Computed mean nearest-neighbour distance and density for crystals of space group P-4m2 that contain oxygen

Listed here are 16 crystals of space group P-4m2 that contain oxygen together with their mean nearest-neighbour distance and density, which were computed with MACE-MPA-0 using MACE. The mean atomic mass listed in the table is not a result of the calculations but follows directly from the chemical formula.

| crystal | mean nearest-neighbour distance (Å) | density (g/cm³) | mean atomic mass (u) |
|---|---|---|---|
| Lu2TaNbSi4O16 | 1.727 | 6.17 | 41.3 |
| Li4Zr2SiGeO10 | 1.853 | 3.74 | 26.2 |
| HfNbSi2O8 | 1.871 | 6.24 | 38.0 |
| Hf2TiGeO8 | 1.961 | 7.77 | 50.5 |
| Zr2HfSiO8 | 1.985 | 6.43 | 43.1 |
| Zr3SiO8 | 1.993 | 5.29 | 35.8 |
| BaLiCuO2 | 1.999 | 4.79 | 48.0 |
| Hf3VO8 | 2.028 | 9.08 | 59.5 |
| ZrHf2TiO8 | 2.030 | 7.75 | 52.0 |
| ZrHf2NbO8 | 2.059 | 8.20 | 55.8 |
| MgZnCd2O4 | 2.064 | 5.42 | 47.3 |
| HfNb2SnO8 | 2.085 | 7.16 | 50.9 |
| MgSnO2 | 2.097 | 4.67 | 43.8 |
| LuNbO4 | 2.108 | 8.14 | 55.3 |
| YTaO4 | 2.135 | 7.91 | 55.6 |
| ZrSO | 2.231 | 4.02 | 46.4 |

In general, a higher mean atomic mass goes along with a higher density in this set. BaLiCuO2 and HfNbSi2O8 go against this: BaLiCuO2 has the higher mean atomic mass of the two (48.0 u against 38.0 u), yet its density is lower (4.79 g/cm³ against 6.24 g/cm³). Because density is mean atomic mass divided by volume per atom, the heavier atoms of BaLiCuO2 are more than offset by its larger volume per atom, 16.617 Å³ against 10.104 Å³ for HfNbSi2O8, making BaLiCuO2 the less dense of the two. Averaged over the 7 entries that contain hafnium, the density is 7.52 g/cm³, compared with 5.57 g/cm³ for the rest. The density ranges from 3.74 g/cm³ for Li4Zr2SiGeO10 up to 9.08 g/cm³ for Hf3VO8.